**Calculated substitution energy and density of states near the Fermi level of point defects in crystals that contain selenium**

Using r2SCAN+rVV10 as implemented in VASP, the substitution energy and density of states near the Fermi level were calculated for 13 point defects in crystals that contain selenium. The results are shown below.

<table>
<tr><th>crystal</th><th>crystal structure</th><th>defect</th><th>substitution energy (eV)</th><th>DOS within 0.4 eV of the Fermi level (states/eV per atom)</th></tr>
<tr><td>TaWSe4</td><td>P-6m2</td><td>Sb-doped, cell of 24 atoms</td><td>3.6</td><td>0.440</td></tr>
<tr><td>NbMoSe3S</td><td>P3m1</td><td>Fe-doped, cell of 36 atoms</td><td>2.7</td><td>0.473</td></tr>
<tr><td>TiMoTe2Se2</td><td>P3m1</td><td>Bi-doped, cell of 24 atoms</td><td>2.6</td><td>0.382</td></tr>
<tr><td>TiSe2</td><td>CdI2 type</td><td>Mo-doped, cell of 27 atoms</td><td>2.6</td><td>0.284</td></tr>
<tr><td>NbW3Se8</td><td>P-6m2</td><td>I-doped, cell of 36 atoms</td><td>1.7</td><td>0.275</td></tr>
<tr><td>TaW3Te4Se4</td><td>P3m1</td><td>Sb-doped, cell of 36 atoms</td><td>1.3</td><td>0.376</td></tr>
<tr><td>TaWMo2Se8</td><td>P-6m2</td><td>Cr-doped, cell of 36 atoms</td><td>1.2</td><td>0.208</td></tr>
<tr><td>Pt4Se7S</td><td>Pm</td><td>Fe-doped, cell of 24 atoms</td><td>0.9</td><td>0.315</td></tr>
<tr><td>Hf2Te3Se</td><td>P3m1</td><td>As-doped, cell of 24 atoms</td><td>0.8</td><td>0.251</td></tr>
<tr><td>PtSe2</td><td>CdI2 type</td><td>Ta-doped, cell of 54 atoms</td><td>-0.4</td><td>0.262</td></tr>
<tr><td>Cd2SeS</td><td>P4/nmm</td><td>Cl-doped, cell of 32 atoms</td><td>-0.7</td><td>0.061</td></tr>
<tr><td>Nb2WMoSe8</td><td>Pmm2</td><td>Cl-doped, cell of 24 atoms</td><td>-1.2</td><td>0.291</td></tr>
<tr><td>Ge3Sb2Se6</td><td>R3m</td><td>Cd-doped, cell of 33 atoms</td><td>-1.4</td><td>0.108</td></tr>
</table>

On the whole, a higher substitution energy goes with a higher density of states near the Fermi level in this table. Check Cr-doped TaWMo2Se8 and Cl-doped Nb2WMoSe8 for yourself. Cr-doped TaWMo2Se8 has the higher substitution energy (1.2 eV, against -1.2 eV for Cl-doped Nb2WMoSe8), yet its density of states near the Fermi level (0.208 states/eV per atom) is lower than that of Cl-doped Nb2WMoSe8 (0.291 states/eV per atom).

We see the same departure from the trend for I-doped NbW3Se8 and Fe-doped Pt4Se7S. Although I-doped NbW3Se8 has a higher substitution energy than Fe-doped Pt4Se7S (1.7 eV versus 0.9 eV), its density of states near the Fermi level (0.275 states/eV per atom) is lower than that of Fe-doped Pt4Se7S (0.315 states/eV per atom). In this set, no crystal has a substitution energy above that of Sb-doped TaWSe4 (3.6 eV), and none has one below that of Cd-doped Ge3Sb2Se6 (-1.4 eV). The defect energies assume that atoms are exchanged with the pure elements, and the defects carry no charge.